# Exercise: elastic constant C11, lattice parameter a and lattice thermal conductivity at 300 K of crystals with the zinc-blende structure

Below are 8 crystals with the zinc-blende structure. Their elastic constant C11, lattice parameter a and lattice thermal conductivity at 300 K were computed at the PET-MAD-S 1.6+D3(BJ) level with UPET.

```
crystal	C11 (GPa)	a (Å)	lattice thermal conductivity at 300 K (W/(m K))
InP	90.76	5.875	71
AlSb	74.95	6.152	43
AlP	124.68	5.450	121
CdSe	61.47	6.100	9
CdTe	47.40	6.511	5
SiC	359.78	4.343	491
ZnO	172.35	4.537	64
AlAs	105.34	5.653	91
```

- Of all the crystals, SiC has the highest elastic constant C11, with 359.78 GPa. At the other end stands CdTe, with 47.40 GPa.
- The lattice parameter a and the elastic constant C11 are roughly opposed here. A larger lattice parameter a generally comes with a lower elastic constant C11.
- An example against the trend is AlSb compared with CdSe. With 6.152 Å against 6.100 Å, AlSb has the larger lattice parameter a. Its elastic constant C11, however, is higher: 74.95 GPa against 61.47 GPa.
- Take AlP 124.68 GPa, AlAs 105.34 GPa, AlSb 74.95 GPa. From one member to the next, a single element is replaced by the one below it in its group. Each step decreases the elastic constant C11.